For this part of the work we calculated the density of states near the Fermi level and defect formation energy of 8 point defects in crystals that contain carbon, using PBEsol as implemented in Quantum ESPRESSO, and the results are collected in the table below.

```json
[
  {"crystal": "Si2GeC", "crystal structure": "P3m1", "defect": "F interstitial, cell of 37 atoms", "DOS within 0.4 eV of the Fermi level (states/eV per atom)": 0.2, "defect formation energy (eV)": -2.68},
  {"crystal": "ZrHfC2", "crystal structure": "R-3m", "defect": "Hf vacancy, cell of 31 atoms", "DOS within 0.4 eV of the Fermi level (states/eV per atom)": 0.3, "defect formation energy (eV)": 9.98},
  {"crystal": "WSiC2", "crystal structure": "P3m1", "defect": "Si-on-W antisite (site 1 of 2), cell of 32 atoms", "DOS within 0.4 eV of the Fermi level (states/eV per atom)": 0.3, "defect formation energy (eV)": -0.32},
  {"crystal": "HfTi2CN2", "crystal structure": "I4mm", "defect": "Ti-on-Hf antisite, cell of 30 atoms", "DOS within 0.4 eV of the Fermi level (states/eV per atom)": 0.3, "defect formation energy (eV)": 0.09},
  {"crystal": "NbC", "crystal structure": "I4/mmm", "defect": "O interstitial, −0.8% biaxial strain in the (001) plane, cell of 33 atoms", "DOS within 0.4 eV of the Fermi level (states/eV per atom)": 0.3, "defect formation energy (eV)": 2.11},
  {"crystal": "Ti2GaC", "crystal structure": "P6_3/mmc", "defect": "O interstitial, cell of 33 atoms", "DOS within 0.4 eV of the Fermi level (states/eV per atom)": 0.4, "defect formation energy (eV)": -2.76},
  {"crystal": "NbSiC2", "crystal structure": "R3m", "defect": "O interstitial, cell of 29 atoms", "DOS within 0.4 eV of the Fermi level (states/eV per atom)": 0.4, "defect formation energy (eV)": -1.29},
  {"crystal": "Hf4CN2", "crystal structure": "Cmme", "defect": "C-on-N antisite (site 2 of 2), cell of 28 atoms", "DOS within 0.4 eV of the Fermi level (states/eV per atom)": 0.5, "defect formation energy (eV)": 1.96}
]
```

Of all the entries, the Hf vacancy in ZrHfC2 shows the highest defect formation energy, namely 9.98 eV, and the O interstitial in Ti2GaC the lowest, namely -2.76 eV. We see no clear relation between the defect formation energy and the density of states near the Fermi level in this table. Taking the mean defect formation energy separately, we obtain 4.01 eV for the 3 crystals that contain hafnium and -0.99 eV for all others.